**Volume per atom and density of crystals that contain sulfur**

This table gives calculated volume per atom and density of 7 crystals that contain sulfur. The calculations were done with PBE in the unnamed code.

\begin{tabular}{lrrr}
\hline
crystal & structure & volume per atom (Å³) & density (g/cm³) \\
\hline
ZnS & P3m1 & 20.2 & 4.011 \\
PbS & NiAs type & 27.1 & 7.317 \\
MgPtS3 & Amm2 & 18.5 & 5.670 \\
ScS & rock salt & 17.8 & 3.602 \\
BeS & WC type & 26.3 & 1.295 \\
BaAg2GeS4 & I-42m & 24.2 & 4.741 \\
MgS & P4\_12\_12 & 22.4 & 2.088 \\
\hline
\end{tabular}

No consistent trend connects the densities to the volumes per atom in this set. Density is the mean atomic mass divided by the volume per atom. With mass in u and volume in Å³, multiplying by 1.6605 gives g/cm³. At 27.1 Å³, the volume per atom of PbS is the largest in the table. At 17.8 Å³, that of ScS is the smallest.